## Sheets that contain antimony: calculated minimum direct gap and effective electron mass

The minimum direct gap and effective electron mass of 12 sheets that contain antimony are listed in the table below. All values were calculated at the rev-vdW-DF2 level with VASP.

```
crystal               form  minimum direct gap (eV)  electron mass (mₑ)
Bi2Sb2Te5S        2 layers                     0.47                0.09
Ge2BiSb3Te8   single layer                     0.56                0.09
SnSb2Te4          2 layers                     0.35                0.09
BiSb3Te5Se    single layer                     0.93                0.10
Sn2BiSb3Te8   single layer                     0.86                0.10
Sb4Se3S3      single layer                     1.12                0.19
GaSb3Te2SeS3  single layer                     0.58                0.21
In2SbCl       single layer                     1.12                0.24
BiSbS2I2          2 layers                     1.51                0.30
LiSbO2            2 layers                     2.14                0.36
Sb2S2O        single layer                     1.79                0.67
Ge3Sb2O9      single layer                     3.98                5.99
```

A larger effective electron mass is generally accompanied by a larger minimum direct gap, although the trend is not strict. A deviation is observed for GaSb3Te2SeS3 compared with BiSb3Te5Se. Its effective electron mass is larger (0.21 mₑ against 0.10 mₑ), but its minimum direct gap (0.58 eV) is smaller than that of BiSb3Te5Se (0.93 eV). The mean minimum direct gap amounts to 2.64 eV for the 3 crystals that contain oxygen and to 0.83 eV for the others.